I calculated distance to the site's neighbours, change in volume per atom and substitution energy for 15 aluminium-doped crystals with PET-OMat-S, using UPET. The results are collected in the table below.

| crystal | crystal structure | defect | mean distance to neighbours (Å) | change in volume (%) | substitution energy (eV) |
|---|---|---|---|---|---|
| BC2N | Pmm2 | Al-doped, cell of 32 atoms | 1.7991 | 4.9 | 4.047 |
| Mg2TiGeO6 | R3 | Al-doped, cell of 40 atoms | 1.9476 | -0.4 | 2.001 |
| Hf2SiC | Pmn2_1 | Al-doped, cell of 32 atoms | 2.9061 | 0.4 | 0.702 |
| Si7Ge | R3m | Al-doped, cell of 32 atoms | 2.4155 | 0.7 | 0.659 |
| Si5Ge | P2/m | Al-doped, cell of 24 atoms | 2.4478 | 0.7 | 0.546 |
| SiGe | Pmma | Al-doped, cell of 32 atoms | 2.4612 | 0.9 | 0.339 |
| NaMnCl3 | R-3 | Al-doped, cell of 30 atoms | 2.3861 | -0.4 | 0.243 |
| CoSi2 | I4/mmm | Al-doped, −0.8% biaxial strain in the (001) plane, cell of 24 atoms | 2.3700 | 0.9 | 0.141 |
| SiGe3 | P3m1 | Al-doped, cell of 36 atoms | 2.4808 | 0.6 | 0.128 |
| Si5GeSn2 | R3m | Al-doped, cell of 32 atoms | 2.4825 | 0.8 | 0.080 |
| Si3C | P-4m2 | Al-doped, cell of 32 atoms | 2.0568 | -0.3 | -0.289 |
| Co | hcp | Al-doped, cell of 36 atoms | 2.5199 | 0.6 | -0.820 |
| MgZnO2 | Amm2 | Al-doped, cell of 24 atoms | 1.9790 | 1.0 | -1.598 |
| Mg2Zn3O5 | R3m | Al-doped, cell of 30 atoms | 1.8173 | -0.3 | -2.616 |
| KAgGeF6 | F-43m | Al-doped, cell of 36 atoms | 1.8526 | -2.6 | -2.939 |

The substitution energy and the change in volume per atom do not appear to be related in any clear way here. The mean change in volume per atom is 1.7 % for the 3 crystals that contain carbon and 0.2 % for those that do not. All defects are taken as neutral. Their energies refer to atoms exchanged with the pure elements.